**Results for crystals of space group I-4m2, elastic constant C11 and formation energy**

For 15 crystals of space group I-4m2, elastic constant C11 and formation energy were computed with PET-OMAD-S, using UPET 0.3.1, and are collected below.

| crystal | C11 (GPa) | formation energy (eV/atom) |
|---|---|---|
| YGa2N3 | 260.5 | -0.7990 |
| Al2InP2N | 167.1 | -0.4748 |
| CdHg2Te3 | 56.2 | -0.2140 |
| Al2BAsP2 | 156.8 | -0.2360 |
| Al2InAsN2 | 162.1 | -0.4277 |
| AlIn2As3 | 100.6 | -0.2635 |
| W2Si3C5 | 368.5 | 0.1716 |
| Mg5TeSe4 | 64.7 | -1.1269 |
| Si3Sn2C | 86.7 | 0.5012 |
| GaIn4Sb5 | 71.6 | -0.0768 |
| AlGa4Sb5 | 89.1 | -0.1222 |
| GaIn4As5 | 93.1 | -0.2085 |
| MgCd2Te3 | 58.4 | -0.5260 |
| SiGe9 | 128.1 | 0.0043 |
| In2BBi2P | 73.8 | 0.3227 |

At the top of the range sits Si3Sn2C, with a formation energy of 0.5012 eV/atom. Mg5TeSe4 is at the bottom with -1.1269 eV/atom. Knowing the elastic constant C11 of a crystal here says little about its formation energy. Among the 3 crystals that contain silicon, the mean formation energy comes to 0.2257 eV/atom, while the others have a mean of -0.3461 eV/atom.